Density of states near the Fermi level, density and mean nearest-neighbour distance of crystals of three elements

The following values of the density of states near the Fermi level, density and mean nearest-neighbour distance refer to 9 crystals of three elements and were obtained from PBEsol calculations performed with the unnamed code.

```
crystal	structure	DOS within 0.2 eV of the Fermi level (states/eV per atom)	density (g/cm³)	mean nearest-neighbour distance (Å)
ReMoO6	P4/mmm	0.16	5.88	1.87
HfNiSi2	Pmn2_1	0.29	8.83	2.44
Zr4C3O	R-3m	0.33	6.88	2.28
Al5NiCu	R3m	0.36	4.29	2.58
PtTeSe	P-3m1	0.39	10.19	2.61
HfTaSi2	Pmmm	0.50	10.68	2.64
LiZnPt6	P4/mmm	0.69	18.04	2.72
TiNbMo2	Cmmm	1.04	8.71	2.69
DyNiSb	half-Heusler	2.88	9.26	2.71
```

Taken as a whole, the data suggest that a larger mean nearest-neighbour distance is usually accompanied by a higher density of states near the Fermi level. HfNiSi2 and Zr4C3O illustrate that the relation is not strict: HfNiSi2 has the larger mean nearest-neighbour distance of the two (2.44 Å against 2.28 Å), yet the lower density of states near the Fermi level (0.29 states/eV per atom against 0.33 states/eV per atom).